Calculations with SevenNet-l3i5 in SevenNet give the volume per atom, maximum zone-centre phonon frequency without LO shift and formation energy shown here. The set holds 7 crystals that contain gallium. Keep in mind one limit. These calculations cannot tell whether every crystal here can be made. Some of them exist only on paper.

| crystal | volume per atom (Å³) | max. phonon at Γ, no LO shift (cm⁻¹) | formation energy (eV/atom) |
|---|---|---|---|
| GaIn4As4P (R3m) | 27.8 | 331 | -0.25 |
| LiVGaS4 (Imma) | 18.7 | 393 | -0.81 |
| ScTiGa2O6 (R3) | 10.8 | 574 | -2.45 |
| GaAuO3 (C2/c) | 12.7 | 600 | -0.81 |
| LiGaO2 (Cmmm) | 11.6 | 627 | -1.99 |
| ScAlGaBiO6 (R3) | 11.2 | 662 | -2.32 |
| TaGaO4 (Cmc2_1) | 12.9 | 939 | -2.24 |

GaIn4As4P has the highest formation energy in the table, at -0.25 eV/atom. ScTiGa2O6 has the lowest formation energy, at -2.45 eV/atom. Look at formation energy and volume per atom side by side. A higher formation energy usually comes with a larger volume per atom. Take GaAuO3 and TaGaO4. GaAuO3 has the higher formation energy, -0.81 eV/atom against -2.24 eV/atom. But its volume per atom is smaller, 12.7 Å³ against 12.9 Å³.